**Calculated minimum direct gap and in-plane Young's modulus for sheets that contain selenium**

This table holds minimum direct gap and in-plane Young's modulus for 11 sheets that contain selenium, each obtained from PBE calculations run in VASP.

| crystal | minimum direct gap (eV) | in-plane Young's modulus (N/m) |
|---|---|---|
| TiSeS | 0.936 | 62.46 |
| GeSe2 | 0.816 | 49.60 |
| La2Se2O | 0.308 | 152.65 |
| GeSb2Te2Se2 | 0.787 | 81.52 |
| Mo3Se2S4 | 1.607 | 116.56 |
| GeBi2Te2Se2 | 0.861 | 70.56 |
| Bi2Se2O | 1.112 | 150.80 |
| In2Se3 | 0.695 | 70.13 |
| ScAsTeSe2 | 1.269 | 67.04 |
| GeSn2Se6 | 0.830 | 59.79 |
| InBiTeSe2 | 0.983 | 36.53 |

In this set, in-plane Young's modulus shows no clear dependence on minimum direct gap. Of all entries, Mo3Se2S4 reaches the largest minimum direct gap (1.607 eV), while La2Se2O has the smallest (0.308 eV).